The table below lists the minimum direct gap, static permittivity and birefringence of 10 crystals that contain oxygen, as calculated with PBE in VASP.

\begin{tabular}{lrrr}
\hline
crystal & minimum direct gap (eV) & static relative permittivity & birefringence, extraordinary less ordinary index \\
\hline
CaSiO3 (R-3c) & 3.757 & 21.28 & -0.01 \\
Ba2CaTeO6 (I4/m) & 3.080 & 19.71 & 0.01 \\
TeO2 (P4\_32\_12) & 2.873 & 24.25 & 0.15 \\
HfO2 (fluorite) & 3.798 & 38.66 & 0.00 \\
LiScO2 (P-6m2) & 3.061 & 14.61 & 0.24 \\
Lu2SO2 (P-3m1) & 3.144 & 14.15 & -0.02 \\
KNaO (half-Heusler) & 1.920 & 9.71 & 0.00 \\
NaTi2BiO6 (P4mm) & 2.419 & 26.30 & -0.09 \\
TiO2 (P6\_222) & 3.398 & 8.50 & 0.04 \\
Mg2SnO4 (spinel) & 1.905 & 10.01 & 0.00 \\
\hline
\end{tabular}

The lowest birefringence was calculated for NaTi2BiO6, -0.09, whereas LiScO2 reaches the highest birefringence in the set, 0.24. For the crystals listed here, the birefringence and the static permittivity appear to be unrelated.